The table lists 14 crystals that contain molybdenum with their Young's modulus, density and elastic constant C11. We calculate all values with PET-MAD-S 1.6 in UPET. Keep in mind that calculations of this kind cannot tell us whether every crystal here can be made. Some are only known on paper.

| crystal | structure | Young's modulus (GPa) | density (g/cm³) | C11 (GPa) |
|---|---|---|---|---|
| WMoB4 | R3m | 455.6 | 9.788 | 486 |
| TaMoN2 | P-3m1 | 454.7 | 12.152 | 459 |
| TaMoC2 | P-6m2 | 400.1 | 11.380 | 491 |
| Zr3Mo3C2N4 | P3m1 | 377.5 | 7.716 | 412 |
| MoSi3C4 | P3m1 | 313.3 | 4.330 | 396 |
| V4MoSi3 | I4/mcm | 287.6 | 6.007 | 409 |
| NbRuMoC | P-6m2 | 274.0 | 9.448 | 430 |
| MoO3 | P6/mmm | 260.7 | 4.012 | 339 |
| Al5AgWMo | P4/mmm | 228.0 | 7.083 | 230 |
| Al5Mo | P6_322 | 213.7 | 4.245 | 235 |
| TaNbMo2 | Heusler | 191.2 | 11.505 | 275 |
| NaMoN3 | cubic perovskite | 174.3 | 4.361 | 412 |
| NaMoC3 | cubic perovskite | 131.0 | 3.827 | 402 |
| BaMoGeO6 | P312 | 99.8 | 5.121 | 217 |

The Young's modulus and the elastic constant C11 tend to rise together. A higher Young's modulus usually goes with a higher elastic constant C11. An exception is MoO3 against NaMoN3. Its Young's modulus is higher (260.7 GPa against 174.3 GPa), yet its elastic constant C11 is lower (339 GPa against 412 GPa). BaMoGeO6 shows the lowest Young's modulus, 99.8 GPa. WMoB4 shows the highest, 455.6 GPa.